This section looks at 11 crystals that contain yttrium. For each of them, the band gap, mean nearest-neighbour distance and formation energy were calculated with revTPSS, using VASP 6.6.1.

| crystal | structure | band gap (eV) | mean nearest-neighbour distance (Å) | formation energy (eV/atom) |
|---|---|---|---|---|
| Y2AlGa3N6 | Cm | 1.616 | 1.98 | -0.8750 |
| YInN2 | P-3m1 | 0.824 | 2.39 | -0.8118 |
| LaYAl2O6 | I-42m | 3.607 | 2.00 | -3.3900 |
| LaYSb2 | P4/mmm | 0.000 | 3.17 | -1.2448 |
| YSn3 | Cu3Au type | 0.000 | 3.28 | -0.6117 |
| YAl2InN4 | Cmmm | 0.916 | 2.24 | -0.7011 |
| YSc3In4N8 | P3m1 | 0.723 | 2.15 | -0.7468 |
| LaYN2 | P4/mmm | 0.000 | 2.56 | -1.5006 |
| YIn3N4 | Cmmm | 0.000 | 2.34 | -0.3107 |
| YAl3N4 | Cmmm | 1.644 | 2.09 | -1.2087 |
| Y2Sc3AlN6 | Cm | 0.284 | 2.18 | -1.6712 |

Although the mean nearest-neighbour distance of Y2AlGa3N6 (1.98 Å) is almost equal to that of LaYAl2O6 (2.00 Å), the band gap differs clearly: 1.616 eV against 3.607 eV. As a rough trend, the band gap is smaller for crystals whose mean nearest-neighbour distance is larger. YInN2 departs from this tendency: its mean nearest-neighbour distance is larger than that of Y2Sc3AlN6 (2.39 Å against 2.18 Å), yet its band gap is larger (0.824 eV against 0.284 eV). Taking only the 5 crystals that contain aluminium, the mean band gap comes out as 1.613 eV, compared with 0.258 eV for the remaining ones.